The 7 crystals of space group Pmmm in the table below are compared by their shear modulus, mean nearest-neighbour distance, minimum optical phonon frequency and maximum zone-centre phonon frequency without LO shift. Every entry is a calculated value, obtained with PET-OMat-S as implemented in UPET 0.3.1.

| crystal | shear modulus (GPa) | mean nearest-neighbour distance (Å) | min. optical phonon at Γ (cm⁻¹) | max. phonon at Γ, no LO shift (cm⁻¹) |
|---|---|---|---|---|
| Rb3NaH4 | 7.1 | 2.7935 | -243 | 792.1 |
| Sc4AlInIr2 | 42.0 | 2.8594 | 51 | 298.7 |
| Fe2CoPd | 49.6 | 2.5302 | 135 | 231.5 |
| V2GeSn | 50.3 | 2.6650 | -107 | 321.6 |
| CoNi8Pt3 | 92.2 | 2.5692 | 80 | 250.3 |
| Ru3W | 143.5 | 2.6952 | 80 | 196.8 |
| Zr2TiMoB8 | 210.3 | 2.0156 | 175 | 790.1 |

Crystals with a higher minimum optical phonon frequency tend, on the whole, to have a smaller mean nearest-neighbour distance. The tendency does not hold everywhere. For Sc4AlInIr2, the minimum optical phonon frequency is 51 cm⁻¹, above the -243 cm⁻¹ of Rb3NaH4, but the mean nearest-neighbour distance of Sc4AlInIr2, 2.8594 Å, is larger than that of Rb3NaH4, 2.7935 Å. Among these crystals, Sc4AlInIr2 has the largest mean nearest-neighbour distance, at 2.8594 Å, and Zr2TiMoB8 the smallest, at 2.0156 Å. Negative numbers in this table of phonon frequencies represent imaginary frequencies. Their appearance tells us that the structure is not stable as it stands.